18 films that contain arsenic, mean nearest-neighbour distance, work function and surface energy. All values calculated with PBEsol in the unnamed code.

```
crystal	crystal structure	film	mean nearest-neighbour distance (Å)	work function (eV)	surface energy (J/m²)
Ta2AsP(11-20)	P-6m2	5.0 Å	2.5261	4.50	2.31
ZrRuAs(10-10)	P-62m	11.4 Å	2.5671	3.72	2.31
MnCrAs2(010)	Pmc2_1	18.2 Å	2.3507	3.86	2.31
Nb2AsP(010)	Pc	19.1 Å	2.5185	4.08	2.18
Ta2As3P(010)	Cm	10.0 Å	2.5252	4.63	1.94
Nb2As3P(010)	Cm	10.0 Å	2.5279	4.49	1.83
HfMoAs4(010)	Cm	8.4 Å	2.5444	4.50	1.66
EuFe2As2(101)	I4/mmm	11.0 Å	2.4146	4.55	1.52
Co2SbAs(010)	Cm	11.0 Å	2.3373	4.92	1.37
Ni2AsP(11-20)	P-6m2	5.2 Å	2.2386	4.98	1.31
NiAs(010)	Cmc2_1	5.4 Å	2.2880	4.77	1.18
Ta5As4(110)	I4/m	6.9 Å	2.6187	4.02	1.15
LiMgAs(100)	P4/nmm	9.8 Å	2.5504	3.76	0.91
Ba2MgAs2(100)	Cmc2_1	6.8 Å	2.8330	3.18	0.87
AsP(11-20)	R3m	16.3 Å	2.3479	4.86	0.74
La5As4P(010)	Immm	6.1 Å	2.9262	3.62	0.65
Ba3LaAs2(100)	Immm	7.0 Å	3.1608	2.44	0.51
Zr2AsN(110)	P4/mmm	10.1 Å	2.2925	3.87	-0.10
```

The work function of Ni2AsP(11-20), 4.98 eV, is the largest in the table. That of Ba3LaAs2(100), 2.44 eV, is the smallest. As a tendency, work function is smaller in crystals whose mean nearest-neighbour distance is larger. Ta2As3P(010) and Zr2AsN(110) depart from this. The mean nearest-neighbour distance of Ta2As3P(010) is larger (2.5252 Å against 2.2925 Å), but its work function is larger (4.63 eV against 3.87 eV). MnCrAs2(010) and Co2SbAs(010) have nearly the same mean nearest-neighbour distance (2.3507 Å and 2.3373 Å) but clearly different work functions (3.86 eV and 4.92 eV).